**Results for crystals of space group R-3m: band gaps**

Using CP2K 2026.2 at the LDA level, the band gaps were computed for 10 crystals of space group R-3m, and the table below reports them. Before these calculations, the crystal structures had been relaxed with a different method, PBEsol. The mean atomic mass listed here is derived from the formula, not computed by the workflow.

```
crystal     mean atomic mass (u)  band gap (eV)
NaInS2                        50           1.62
KYTe2                         96           1.09
YScN2                         40           0.00
Sc2AlGa3                      54           0.00
FeCo                          57           0.00
NaInSe2                       74           0.88
NaSbTe2                      100           0.65
Ni3Ag2SbO8                    46           0.00
Mn2GaCo4Sn                    67           0.00
NaInO2                        42           1.92
```

In this table, band gap and mean atomic mass show no clear relation to each other. For the 3 entries that contain indium, the band gap averages 1.47 eV, compared with 0.25 eV for all other entries. The series NaInO2 1.92 eV, NaInS2 1.62 eV, NaInSe2 0.88 eV differs in a single element that descends one group, and along it the band gap goes down each time. The measured band gaps are usually larger than those calculated with LDA.